Results for crystals that contain arsenic (Young's modulus, longitudinal speed of sound and transverse speed of sound)

I calculated the Young's modulus, longitudinal speed of sound and transverse speed of sound of 12 crystals that contain arsenic with PBEsol, using VASP 6.6.1, and the values are collected in the table below.

```
crystal     structure  Young's modulus (GPa)  longitudinal speed of sound (km/s)  transverse speed of sound (km/s)
TaNb3As2P2         Cm                    267                                 6.2                              3.51
Sc2AsO           R-3m                    171                                 6.5                              3.67
CaAlAsO        P6_3mc                    107                                 6.0                              3.46
Al5As3P2        I-4m2                    106                                 6.5                              3.62
Al3GaAs3P         R3m                    106                                 5.9                              3.33
AlIn4As2P3        R3m                     81                                 4.7                              2.57
Mg6SbAs3         R-3m                     73                                 5.1                              2.96
Al3InSb3As        R3m                     72                                 4.5                              2.47
AlIn3SbAs3        R3m                     64                                 4.0                              2.16
In5Sb3As2         R3m                     55                                 3.6                              1.94
LiAsF6            R-3                     40                                 3.5                              2.28
Cs2AgAsCl6     P4/mmm                     39                                 3.5                              1.94
```

There is a loose tendency for crystals with a higher transverse speed of sound to have a higher longitudinal speed of sound too. An exception I noticed is LiAsF6: its transverse speed of sound of 2.28 km/s is above the 1.94 km/s of In5Sb3As2, but its longitudinal speed of sound, 3.5 km/s, is lower than the 3.6 km/s I get for In5Sb3As2. The 4 crystals that contain indium have a mean transverse speed of sound of 2.29 km/s. For the others it is 3.10 km/s.